# The elastic constant C33, longitudinal speed of sound and density of crystals of three elements

The table below lists the elastic constant C33, longitudinal speed of sound and density of 10 crystals of three elements, calculated with SevenNet-l3i5 in SevenNet. The mean atomic mass in the table is not a calculated result but follows directly from the chemical formula.

```
crystal   structure  C33 (GPa)  mean atomic mass (u)  longitudinal speed of sound (km/s)  density (g/cm³)
TiSiO4       I4_1md     521.69                 23.32                               9.735              4.1
VSiC2        P6_3mc     322.89                 25.76                               9.023              3.9
InAlN2         P3m1     284.45                 42.45                               6.728              5.3
Al3Ni2Ru      P-3m1     267.07                 49.90                               6.086              6.6
TiSn3S8        R-3m      75.71                 55.04                               4.078              3.9
NiRuGe4        R-3m     172.07                 75.05                               4.260              7.7
Hf2CrN3       P-3m1     383.96                 75.17                               6.217             11.7
In2SbP        P-4m2      69.13                 95.59                               3.754              5.1
CoCuPt         P3m1     363.55                105.85                               5.064             13.7
Hg6Se5S          R3      66.70                135.87                               2.804              7.5
```

Among these crystals, TiSiO4 has the highest elastic constant C33, at 521.69 GPa, and Hg6Se5S the lowest, at 66.70 GPa. For most pairs of crystals, the one with the higher longitudinal speed of sound also has the higher elastic constant C33. The comparison of VSiC2 with Hf2CrN3 departs from the trend: the longitudinal speed of sound is 9.023 km/s for VSiC2 and 6.217 km/s for Hf2CrN3, but the elastic constant C33 is 322.89 GPa and 383.96 GPa, so VSiC2 has the lower value.